## Gap between filled and empty levels and defect formation energy of selenium vacancies in crystals that contain sulfur

For 14 selenium vacancies in crystals that contain sulfur, gap between filled and empty levels and defect formation energy as calculated with PBEsol using Quantum ESPRESSO.

\begin{tabular}{lrrrr}
\hline
crystal & crystal structure & defect & gap between filled and empty levels (eV) & defect formation energy (eV) \\
\hline
Mg3SeS2 & I-4m2 & Se vacancy, cell of 29 atoms & 1.9 & 3.8 \\
Zn2SeS & P-4m2 & Se vacancy, +2\% biaxial strain in the (001) plane, cell of 31 atoms & 1.8 & 3.6 \\
Zn2CdSeS2 & P3m1 & Se vacancy, cell of 23 atoms & 1.2 & 3.5 \\
Zn4SeS3 & P3m1 & Se vacancy, cell of 31 atoms & 1.3 & 3.3 \\
Zn2Cd2Se3S & Pm & Se vacancy (site 3 of 3), cell of 31 atoms & 1.3 & 3.2 \\
Zn2Cd4Se3S3 & P3m1 & Se vacancy (next to 1 Cd and 3 Zn), cell of 35 atoms & 0.8 & 3.2 \\
Cd2SeS & P-4m2 & Se vacancy, +1.5\% biaxial strain in the (001) plane, cell of 31 atoms & 1.4 & 2.8 \\
Ge6TeSe2S3 & P3m1 & Se vacancy (site 1 of 2), cell of 35 atoms & 0.0 & 2.5 \\
SnPbSeS & R3m & Se vacancy, cell of 27 atoms & 0.0 & 2.2 \\
Pb2SeS & Pmmm & Se vacancy, +0.75\% biaxial strain in the (100) plane, cell of 31 atoms & 0.0 & 2.1 \\
Ga2In4Se5S & – & Se vacancy (site 4 of 5), sheet, cell of 35 atoms & 0.9 & 2.0 \\
Zn3CdSe2S2 & P3m1 & Se vacancy (next to 3 Cd and 1 Zn), cell of 31 atoms & 1.4 & 1.5 \\
Mg3HgSeS3 & Pm & Se vacancy, cell of 31 atoms & 1.8 & 1.5 \\
Li3PSe2S2 & C2 & Se vacancy, cell of 31 atoms & 2.0 & 1.2 \\
\hline
\end{tabular}

Defect formation energy shows no clear dependence on gap between filled and empty levels among these crystals. Neutral defects only, with energies taken relative to the pure elements as the source and sink of atoms.